### Table of electron affinity and band gap for sheets that contain tungsten

For each of 9 sheets that contain tungsten, the electron affinity and band gap were calculated with HSE06@PBE in GPAW and entered in the table below. No relaxation was performed at this stage. The structures had already been relaxed with rev-vdW-DF2.

\begin{tabular}{lrrr}
\hline
crystal & form & electron affinity (eV) & band gap (eV) \\
\hline
WCl2O2 & 2 layers & 5.7 & 3.29 \\
WBr2O2 & 2 layers & 5.7 & 1.84 \\
WMoBr4O4 & 2 layers & 5.4 & 2.17 \\
WS2 & 4 layers & 3.7 & 1.64 \\
WMoSe4 & 2 layers & 3.5 & 1.78 \\
WSe2 & 2 layers & 3.4 & 1.86 \\
WTe2 & parallel, Te over Te & 3.2 & 1.45 \\
WMoTe2Se2 & single layer & 3.2 & 1.81 \\
WTeSe & 4 layers & 3.2 & 1.16 \\
\hline
\end{tabular}

The electron affinity and the band gap broadly go together: crystals whose electron affinity is larger mostly have a larger band gap. The tendency fails for WS2 relative to WSe2: the electron affinity is larger for WS2 (3.7 eV, as against 3.4 eV), whereas the band gap is smaller (1.64 eV, as against 1.86 eV).

The band gap ranges from 1.16 eV for WTeSe to 3.29 eV for WCl2O2. Dividing the table by whether the crystals contain oxygen gives a mean band gap of 2.43 eV for the 3 that do and 1.62 eV for those that do not.